# Calculated values of formation energy, Poisson's ratio and Debye temperature for crystals that contain germanium

Listed below are the formation energy, Poisson's ratio and Debye temperature of 12 crystals that contain germanium, each computed at the r2SCAN level with the unnamed plane-wave code.

```
crystal      structure  formation energy (eV/atom)  Poisson's ratio  elastic Debye temperature (K)
RuGe         CsCl type                     -0.2156           0.3532                          375.4
ZnGe2O5           Cmcm                     -1.6849           0.3386                          541.2
GeSn2Te2Se2       C2/m                     -0.1885           0.3377                          183.1
Li2GeSe3            Cm                     -0.7816           0.3111                          189.1
ZrGe2SnO8          P-1                     -2.1628           0.2756                          682.1
Si9GeSn2          Fmm2                      0.1827           0.2578                          417.5
Zn2Ge2Sb3P          C2                     -0.0840           0.2455                          289.1
GeSn          wurtzite                      0.0482           0.2296                          275.4
Ge7Sn           Pmn2_1                      0.0551           0.2138                          330.8
Si5Ge3           P-43m                      0.0108           0.2026                          510.6
VMoGe4            Cmme                     -0.0921           0.1811                          533.1
WGe2            I4/mmm                      0.1264           0.1789                          476.4
```

The formation energy tended to be lower where the Poisson's ratio was higher, with some exceptions. An exception was Si9GeSn2, whose Poisson's ratio of 0.2578 exceeded the 0.1811 of VMoGe4, while its formation energy of 0.1827 eV/atom was higher than the -0.0921 eV/atom of VMoGe4.

Another exception concerned RuGe and ZrGe2SnO8. The Poisson's ratio of RuGe, 0.3532, was higher than the 0.2756 of ZrGe2SnO8, whereas its formation energy, -0.2156 eV/atom, was higher than the -2.1628 eV/atom found for ZrGe2SnO8. With 0.3386 and 0.3377, ZnGe2O5 and GeSn2Te2Se2 hardly differed in Poisson's ratio. Their formation energy, however, was -1.6849 eV/atom and -0.1885 eV/atom. The formation energy ranged from -2.1628 eV/atom for ZrGe2SnO8 to 0.1827 eV/atom for Si9GeSn2.

Not all of the crystals considered here are known to be accessible in practice, since some exist only on paper, and calculations of this kind do not settle the question.